Below are the minimum direct gap and surface energy of 8 films with (001) faces that contain fluorine. None of these numbers comes from experiment. They were all calculated in GPAW 26.7.0 at the r2SCAN level.

| crystal | crystal structure | film | minimum direct gap (eV) | surface energy (J/m²) |
|---|---|---|---|---|
| ZnF2(001) | rutile | 4.7 Å | 4.641 | 0.9 |
| PbF2(001) | Pnma | 7.6 Å | 5.083 | 0.2 |
| RbF(001) | rock salt | 17.2 Å | 5.735 | 0.2 |
| CaZnF4(001) | I4_1/a | 5.5 Å | 5.834 | 0.6 |
| NaF(001) | rock salt | 11.4 Å | 6.620 | 0.3 |
| MgF2(001) | Pa-3 | 4.9 Å | 6.794 | 0.9 |
| NaMgF3(001) | Pnma | 10.7 Å | 6.879 | 0.8 |
| NaBF4(001) | Cmcm | 3.5 Å | 8.820 | 0.2 |

Look at the surface energy and minimum direct gap columns side by side. No clear trend appears in this set.